Values of maximum zone-centre phonon frequency without LO shift, elastic constant C44 and elastic constant C13 were computed with PBE in VASP for 8 crystals of space group P4/mmm. They are listed below. The mean atomic mass is not a result of the calculations. It follows directly from the chemical formula.

| crystal | mean atomic mass (u) | max. phonon at Γ, no LO shift (cm⁻¹) | C44 (GPa) | C13 (GPa) |
|---|---|---|---|---|
| HfTiC2 | 63 | 636.0 | 165.6 | 106 |
| AlMo3 | 79 | 338.6 | 79.9 | 174 |
| BaCaSn2O6 | 51 | 757.4 | 70.0 | 75 |
| Ga2Co | 66 | 242.9 | 48.0 | 85 |
| CaTiSO2 | 30 | 419.8 | 43.2 | 38 |
| NaLaPI | 80 | 196.0 | 13.2 | 11 |
| Rb2IBr | 94 | 87.1 | 2.9 | 4 |
| Tl2IBr | 154 | 85.4 | 2.5 | 10 |

Of all crystals in the table, AlMo3 has the highest elastic constant C13, at 174 GPa. Rb2IBr has the lowest, at 4 GPa. The elastic constant C13 and the elastic constant C44 tend to increase together: crystals with a higher elastic constant C13 mostly have a higher elastic constant C44.

One exception is AlMo3. Its elastic constant C13 is higher than that of HfTiC2 (174 GPa against 106 GPa), but its elastic constant C44, 79.9 GPa, is lower than that of HfTiC2, 165.6 GPa. The 3 crystals that contain iodine have a mean elastic constant C13 of 8 GPa. For the others, the mean is 96 GPa.